# Table of crystals of space group Cmm2 that contain phosphorus with their lattice parameter a, density and band gap

I calculated the lattice parameter a, density and band gap for 6 crystals of space group Cmm2 that contain phosphorus with PBE, using VASP, and put the results in the table below. The mean atomic mass is taken from the formula, not from any of the calculations.

```json
[
  {"crystal": "In4As3P", "a (Å)": 8.6815, "density (g/cm³)": 5.1, "mean atomic mass (u)": 89.38, "band gap (eV)": 0.000},
  {"crystal": "Y3ZnTlAs2P2", "a (Å)": 9.1440, "density (g/cm³)": 4.4, "mean atomic mass (u)": 83.14, "band gap (eV)": 0.978},
  {"crystal": "Ga2In2SbP3", "a (Å)": 8.2872, "density (g/cm³)": 4.7, "mean atomic mass (u)": 72.97, "band gap (eV)": 0.000},
  {"crystal": "Ga2In2AsP3", "a (Å)": 8.1501, "density (g/cm³)": 4.6, "mean atomic mass (u)": 67.12, "band gap (eV)": 0.414},
  {"crystal": "AlIn3P2N2", "a (Å)": 7.4732, "density (g/cm³)": 5.0, "mean atomic mass (u)": 57.68, "band gap (eV)": 0.000},
  {"crystal": "Al2In2AsP3", "a (Å)": 8.1490, "density (g/cm³)": 3.9, "mean atomic mass (u)": 56.43, "band gap (eV)": 1.184}
]
```

- Crystals with a larger lattice parameter a mostly have a higher mean atomic mass as well, though not in every case.
- It doesn't hold for Y3ZnTlAs2P2 and In4As3P. With 9.1440 Å against 8.6815 Å, Y3ZnTlAs2P2 has the larger lattice parameter a of the two, yet its mean atomic mass (83.14 u) is lower than that of In4As3P (89.38 u).
- Of all the crystals listed, Y3ZnTlAs2P2 has the largest lattice parameter a and AlIn3P2N2 the smallest lattice parameter a: 9.1440 Å and 7.4732 Å, respectively.